The table lists the gap between filled and empty levels and maximum atomic spin moment of 6 point defects in crystals that contain selenium, calculated with PBE in VASP.

```
crystal     crystal structure                                             defect  gap between filled and empty levels (eV)  max. spin moment of an atom (μB)
GaSe                        –                                    5.56% As, sheet                                     0.090                               0.2
La3CuGeSe7               P6_3  Ge-on-Se antisite (site 1 of 3), cell of 24 atoms                                     0.286                               0.5
GeSe2                    Fdd2                                           16.7% Sb                                     0.203                               0.2
GaIn3Se2S2                 Pm                         Cd-doped, cell of 32 atoms                                     0.067                               0.1
CrAgSeS                   R3m                         Sb-doped, cell of 28 atoms                                     0.000                               2.9
Tl3AsSe3                  R3m                          I-doped, cell of 28 atoms                                     0.028                               0.2
```

In this set, the maximum atomic spin moment is no guide to the gap between filled and empty levels. The Ge-on-Se antisite in La3CuGeSe7 has the largest gap between filled and empty levels in the table (0.286 eV), and Sb-doped CrAgSeS has the smallest gap between filled and empty levels (0.000 eV).